This table reports the Young's modulus and Debye temperature of 9 crystals of space group Cmm2, calculated with MACE-MPA-0 using MACE 0.3.16.

| crystal | Young's modulus (GPa) | elastic Debye temperature (K) |
|---|---|---|
| Al2In2Sb3N | 42.7 | 194.88 |
| Ni3Pt5 | 188.5 | 280.46 |
| Ta2NbW3 | 231.6 | 298.02 |
| TaNbMo2 | 219.2 | 346.89 |
| Zr2Ta5NbSi4 | 259.8 | 400.01 |
| Hf2VRuO8 | 208.4 | 475.19 |
| HfGeSn2O8 | 247.7 | 533.36 |
| MnFe7B4 | 358.4 | 700.06 |
| Ti2Cr2CN3 | 312.1 | 727.13 |

Across the table, the Young's modulus ranges from 42.7 GPa for Al2In2Sb3N to 358.4 GPa for MnFe7B4. Moving to entries with a higher Young's modulus, one usually finds that the Debye temperature is higher as well. One deviation concerns Ta2NbW3 and Hf2VRuO8, where the Young's modulus is higher for Ta2NbW3 (231.6 GPa, compared with 208.4 GPa for Hf2VRuO8) but the Debye temperature of Ta2NbW3 (298.02 K) is lower than that of Hf2VRuO8 (475.19 K).